So far, 8 crystals of space group R-3m that contain nitrogen have been calculated with G0W0@HSE06 in VASP 6.6.1, and their band gaps are listed in the table. Relaxation of the structures had been done with r2SCAN before this step. The column of mean atomic masses follows from each formula and needs no calculation.

| crystal | mean atomic mass (u) | band gap (eV) |
|---|---|---|
| ZrPbN2 | 81.61 | 0.43 |
| GaInN2 | 53.14 | 1.64 |
| SrZrN2 | 51.71 | 1.09 |
| YGaN2 | 46.66 | 2.42 |
| CaZrN2 | 39.83 | 1.46 |
| CdCN2 | 38.11 | 4.24 |
| ScGaN2 | 35.67 | 2.73 |
| GaAlN2 | 31.18 | 4.12 |

With some exceptions, the crystals whose mean atomic mass is higher show a smaller band gap. The trend does not hold for GaInN2 and SrZrN2. Although GaInN2 has the higher mean atomic mass (53.14 u against 51.71 u), its band gap is larger: 1.64 eV against 1.09 eV. Of the crystals listed, 3 contain zirconium. Their mean band gap is 0.99 eV, while the remaining ones average 3.03 eV.